For 12 crystals of three elements, the table gives the band gap and effective electron mass obtained from r2SCAN calculations in VASP. Structures used here come from an earlier relaxation with PBEsol. From the formula alone follows the mean atomic mass, which is therefore not a calculated quantity.

| crystal | structure | band gap (eV) | mean atomic mass (u) | electron mass (mₑ) |
|---|---|---|---|---|
| GaInS2 | Pmn2_1 | 1.643 | 62.17 | 0.282 |
| MnCN2 | P-6m2 | 1.218 | 23.74 | 1.383 |
| AlBiO3 | R3c | 3.329 | 56.79 | 0.409 |
| Sc3BN4 | Pm | 0.963 | 25.21 | 0.887 |
| SiGeO4 | Pmn2_1 | 3.669 | 27.45 | 0.400 |
| Y5InN6 | P2/m | 1.060 | 53.62 | 0.279 |
| AlPO4 | P3_121 | 6.337 | 20.33 | 0.499 |
| Zn2TeSe | P3m1 | 1.068 | 84.33 | 0.137 |
| Ti2N2O | Cmc2_1 | 2.454 | 27.95 | 0.907 |
| HfSnO4 | P2_12_12 | 3.786 | 60.20 | 0.399 |
| LuAsO4 | I4_1/amd | 4.362 | 52.31 | 0.424 |
| SiC2O6 | C222 | 7.334 | 16.46 | 0.578 |

- The effective electron mass and the mean atomic mass tend to move in opposite directions: crystals with a larger effective electron mass mostly show a lower mean atomic mass.
- With an effective electron mass of 0.907 mₑ, Ti2N2O exceeds AlPO4 (0.499 mₑ) in this respect, yet the mean atomic mass of Ti2N2O, 27.95 u, is higher than that of AlPO4, 20.33 u.
- A further case runs counter to this pattern. Of the two, MnCN2 has the larger effective electron mass (1.383 mₑ, against 0.578 mₑ for SiC2O6), and still its mean atomic mass is higher, with 23.74 u compared with 16.46 u.
- The 4 crystals that contain nitrogen have a mean effective electron mass of 0.864 mₑ, the others one of 0.391 mₑ.